## The refractive index, elastic constant C33 and minimum direct gap of crystals of space group I-42m

This table gathers the refractive index, elastic constant C33 and minimum direct gap of 12 crystals of space group I-42m, all computed at the PBEsol level with the unnamed code.

| crystal | long-wavelength refractive index | C33 (GPa) | minimum direct gap (eV) |
|---|---|---|---|
| KMg2InS4 | 2.16 | 24 | 2.290 |
| Cs3NbO8 | 1.74 | 41 | 3.033 |
| Li2HgSiSe4 | 2.64 | 44 | 1.373 |
| LiMg2InS4 | 2.14 | 62 | 2.652 |
| LiMg2GaS4 | 2.12 | 65 | 3.143 |
| Mg2GaAgS4 | 2.33 | 75 | 2.055 |
| Mg2AlCuSe4 | 2.51 | 78 | 1.366 |
| MgCu2SiS4 | 2.64 | 102 | 1.643 |
| Be2InCuS4 | 2.64 | 129 | 1.632 |
| Be2GaCuS4 | 2.60 | 141 | 2.355 |
| HfZnGa2N4 | 2.56 | 253 | 2.632 |
| BeAl2SiN4 | 2.15 | 337 | 3.280 |

The spread in minimum direct gap is bounded by Mg2AlCuSe4, at 1.366 eV, and BeAl2SiN4, at 3.280 eV. The table points to an inverse tendency: the refractive index mostly declines as the minimum direct gap grows. One departure from the rule concerns MgCu2SiS4 and Mg2AlCuSe4. Although MgCu2SiS4 has the larger minimum direct gap (1.643 eV, compared with 1.366 eV), its refractive index of 2.64 is higher than the 2.51 of Mg2AlCuSe4. Also at odds with the trend are Be2GaCuS4 and Mg2GaAgS4. The minimum direct gap of Be2GaCuS4, 2.355 eV, is larger than that of Mg2GaAgS4, 2.055 eV, whereas the refractive index of Be2GaCuS4, 2.60, is higher than the 2.33 found for Mg2GaAgS4.